### Films with (110) faces that contain copper: work function and mean nearest-neighbour distance

The table lists 10 films with (110) faces that contain copper together with their work function and mean nearest-neighbour distance, as calculated with PBEsol in the unnamed code.

| crystal | crystal structure | film | work function (eV) | mean nearest-neighbour distance (Å) |
|---|---|---|---|---|
| Ni2Cu5(110) | – | 9 Å, Ni at the surface | 4.68 | 2.408 |
| LaInCu2(110) | Heusler | 9.6 Å | 3.06 | 2.772 |
| ErYCu2(110) | Heusler | 4.8 Å | 2.98 | 2.725 |
| ScHfCu2(110) | P4/mmm | 11.3 Å | 3.78 | 2.667 |
| Zn2CdCu2AgPt2(110) | – | 9 Å, Cd at the surface | 4.71 | 2.592 |
| Cu7Sb2(110) | – | 11 Å, Sb at the surface | 4.04 | 2.516 |
| NiCu(110) | P4/mmm | 12.2 Å | 5.02 | 2.442 |
| Al6Co5Cu5Sn4(110) | – | 10 Å, Sn at the surface | 4.15 | 2.461 |
| Al2CoCu(110) | P4/mmm | 8.1 Å | 4.79 | 2.438 |
| Al2Ni3Cu3Sn(110) | – | 12 Å, Sn at the surface | 4.39 | 2.436 |

On the whole, the mean nearest-neighbour distance goes down as the work function goes up, although some crystals may not fit the trend. The trend does not hold for NiCu(110) compared with Ni2Cu5(110). With 5.02 eV against 4.68 eV, NiCu(110) has the larger work function, but its mean nearest-neighbour distance of 2.442 Å is larger than that of Ni2Cu5(110), which is 2.408 Å. For the 3 crystals that contain nickel, the work function comes to 4.70 eV on average, against 3.93 eV for the remaining ones.